The table below lists the band gap and volume per atom of 8 crystals of space group R-3m that contain bismuth. All values were calculated with WC in SIESTA.

```
crystal   band gap (eV)  volume per atom (Å³)
LiBiO2            1.112                13.511
NaBiO2            0.935                15.271
KBiO2             0.887                17.379
Sr3Bi2O8          0.811                16.882
RbBiO2            0.765                18.458
K4CdBi2           0.455                45.575
Bi                0.000                34.971
GaInBi2           0.000                28.156
```

In the series LiBiO2 1.112 eV, NaBiO2 0.935 eV, KBiO2 0.887 eV, RbBiO2 0.765 eV, only one element changed, moving down a group of the periodic table, and the band gap decreased at every step. Crystals with a larger volume per atom tended to have a smaller band gap. This did not hold for K4CdBi2 and GaInBi2. The volume per atom of K4CdBi2 was larger, 45.575 Å³ against 28.156 Å³, yet its band gap was larger, 0.455 eV against 0.000 eV. For the 5 crystals that contain oxygen, the mean band gap came to 0.902 eV, compared with 0.152 eV for all the others.